### Electron affinity, minimum direct gap and surface energy in films with (010) faces

The table below lists the electron affinity, minimum direct gap and surface energy of 7 films with (010) faces, all calculated with LDA in GPAW 26.7.0.

| crystal | crystal structure | film | electron affinity (eV) | minimum direct gap (eV) | surface energy (J/m²) |
|---|---|---|---|---|---|
| Al3GaSbAs3(010) | Cm | 10.2 Å | 4.7 | 0.940 | 0.8 |
| ZnCdSb3I(010) | Cc | 10.0 Å | 4.6 | 0.315 | 0.7 |
| Al3Sb2As(010) | Imm2 | 12.7 Å | 4.5 | 1.006 | 0.7 |
| BiSeI(010) | Pnma | 8.4 Å | 4.4 | 1.684 | 0.4 |
| AlIn2As2P(010) | Cm | 8.3 Å | 4.2 | 1.312 | 0.8 |
| La2S3(010) | Pnma | 8.2 Å | 3.6 | 1.604 | 1.1 |
| ZrHfO4(010) | Pmmn | 5.3 Å | 2.4 | 2.496 | 2.1 |

Among the crystals in the table, ZrHfO4(010) has the largest minimum direct gap, at 2.496 eV, and ZnCdSb3I(010) the smallest, at 0.315 eV. Crystals with a larger minimum direct gap tend to have a smaller electron affinity, although the relation is not strict. The comparison of Al3GaSbAs3(010) with ZnCdSb3I(010) runs against this pattern. Although Al3GaSbAs3(010) has a larger minimum direct gap (0.940 eV versus 0.315 eV), its electron affinity of 4.7 eV is larger than that of ZnCdSb3I(010) (4.6 eV). Of the crystals listed, 3 contain antimony. Their mean minimum direct gap is 0.754 eV, while the mean for all others is 1.774 eV.